**Calculated density of states near the Fermi level and mean nearest-neighbour distance for crystals that contain copper**

The table gives density of states near the Fermi level and mean nearest-neighbour distance for 15 crystals that contain copper, calculated with LDA in VASP. The mean atomic masses are fixed by the formulas and were not calculated.

```
crystal              mean atomic mass (u)  DOS within 0.2 eV of the Fermi level (states/eV per atom)  mean nearest-neighbour distance (Å)
Er2Al3Cu (R-3m)                      79.8                                                        3.9                                 2.79
ZrCu (CsCl type)                     77.4                                                        1.3                                 2.77
LaCu5 (P6/mmm)                       76.1                                                        0.7                                 2.55
Ni2Cu3Ag (Pm)                        69.3                                                        0.6                                 2.46
ZnCuO2 (P-4m2)                       40.2                                                        0.6                                 1.92
Ni3Cu3Sn2 (Pmm2)                     75.5                                                        0.5                                 2.54
BaCu3O4 (Cmmm)                       49.0                                                        0.4                                 2.00
NiCuAgSn (F-43m)                     87.2                                                        0.4                                 2.65
AlCuPbAs2 (Pmmm)                     89.5                                                        0.4                                 2.59
AlCu6Pt (R-3m)                       75.4                                                        0.3                                 2.46
Cu2AgSb (F-43m)                      89.2                                                        0.3                                 2.73
GaCu (P3m1)                          66.6                                                        0.3                                 2.50
AlCu (P3m1)                          45.3                                                        0.3                                 2.50
Al2Cu3Ag3 (Pm)                       71.0                                                        0.3                                 2.57
Ca2CuCl2O2 (I4/mmm)                  35.2                                                        0.1                                 2.28
```

Broadly, mean nearest-neighbour distance rises with mean atomic mass. An exception is AlCuPbAs2. Its mean atomic mass, 89.5 u, is higher than that of Er2Al3Cu, 79.8 u, but its mean nearest-neighbour distance, 2.59 Å, is smaller than the 2.79 Å of Er2Al3Cu. Ni2Cu3Ag and AlCu are also an exception: Ni2Cu3Ag has the higher mean atomic mass (69.3 u against 45.3 u), yet its mean nearest-neighbour distance is smaller (2.46 Å against 2.50 Å). Mean nearest-neighbour distance ranges from 1.92 Å for ZnCuO2 to 2.79 Å for Er2Al3Cu.